## A look at the band gaps of crystals of space group P-3m1 that contain oxygen

Using Quantum ESPRESSO 7.5 and WC, I worked out the band gaps of 10 crystals of space group P-3m1 that contain oxygen. The results are gathered in the table. The atomic positions and cells had been relaxed with r2SCAN before I ran these calculations. The mean atomic mass is not a result of the calculations. I read it off the formula.

| crystal | band gap (eV) | mean atomic mass (u) |
|---|---|---|
| LaScAl2O6 | 3.5 | 33.4 |
| Ca3HfTi2O9 | 2.3 | 35.9 |
| Sr3HfTi2O9 | 2.2 | 45.4 |
| LaAl2BiO6 | 2.2 | 49.8 |
| Ba3HfTi2O9 | 2.2 | 55.3 |
| YBiO3 | 2.1 | 69.2 |
| AlGaAg2O4 | 1.0 | 47.1 |
| W2MoO9 | 0.3 | 50.6 |
| GaTlAg2O4 | 0.0 | 69.2 |
| Ba3Sc2HfO9 | 0.0 | 55.0 |

I find Ba3HfTi2O9 and Ba3Sc2HfO9 close in mean atomic mass (55.3 u and 55.0 u) but well apart in band gap (2.2 eV and 0.0 eV). I see a general tendency for the band gap to be smaller when the mean atomic mass is higher. It is a tendency, not a law. Ba3HfTi2O9 and AlGaAg2O4 break the pattern. With 55.3 u, Ba3HfTi2O9 has the higher mean atomic mass (against 47.1 u for AlGaAg2O4), while its band gap of 2.2 eV is larger than the 1.0 eV of AlGaAg2O4. I found another exception in YBiO3 and Ba3Sc2HfO9. Although YBiO3 has the higher mean atomic mass of the two, 69.2 u versus 55.0 u, its band gap is larger: 2.1 eV against 0.0 eV for Ba3Sc2HfO9.